## The density, maximum atomic spin moment and volume per atom of crystals that contain iron from calculation

The table lists the density, maximum atomic spin moment and volume per atom of 18 crystals that contain iron. I calculated all values with revPBE in SIESTA.

| crystal | structure | density (g/cm³) | max. spin moment of an atom (μB) | volume per atom (Å³) |
|---|---|---|---|---|
| FeSnF4 | Cmmm | 4.21 | 3.7 | 16.474 |
| FePd3 | Cu3Au type | 10.40 | 3.3 | 14.970 |
| FeMo | CsCl type | 9.02 | 2.2 | 13.976 |
| MnFeF4 | Cmmm | 3.83 | 4.6 | 13.484 |
| FeCoF4 | Cmmm | 4.16 | 3.8 | 12.694 |
| BiFeO3 | Pnma | 8.26 | 3.7 | 12.582 |
| FeNiF4 | Cmmm | 4.21 | 3.8 | 12.518 |
| FeNi | CsCl type | 7.91 | 2.9 | 12.027 |
| BiFeO3 | cubic perovskite | 8.67 | 3.1 | 11.989 |
| FeNi | R-3m | 8.13 | 2.7 | 11.702 |
| FeNi | P4/mmm | 8.15 | 2.8 | 11.675 |
| FeNi3 | C2/m | 8.46 | 2.9 | 11.383 |
| FeNi3 | Cu3Au type | 8.46 | 2.9 | 11.374 |
| VFeO3 | R32 | 4.98 | 3.6 | 10.327 |
| ZnFeO2 | C2/m | 6.17 | 3.6 | 10.316 |
| CrFeO3 | R32 | 5.10 | 3.8 | 10.157 |
| FeNiO2 | C2/m | 6.17 | 3.5 | 9.858 |
| FeNiO3 | R32 | 5.51 | 3.0 | 9.805 |

Where the density is higher, the maximum atomic spin moment is mostly smaller. The tendency does not hold for FePd3 and FeNi (R-3m). With 10.40 g/cm³ against 8.13 g/cm³, FePd3 has the higher density, but its maximum atomic spin moment, 3.3 μB, is larger than that of FeNi (R-3m), 2.7 μB.

The highest density in the table belongs to FePd3 (10.40 g/cm³), the lowest to MnFeF4 (3.83 g/cm³). For BiFeO3 (Pnma) the maximum atomic spin moment is 3.7 μB and for FeNi (R-3m) it is 2.7 μB, a clear difference, even though their density values, 8.26 g/cm³ and 8.13 g/cm³, are nearly the same. Averaged over the 4 crystals that contain fluorine, the density is 4.10 g/cm³. For the rest it is 7.53 g/cm³.

Densities from revPBE are usually slightly too low, because the volumes are slightly larger than measured.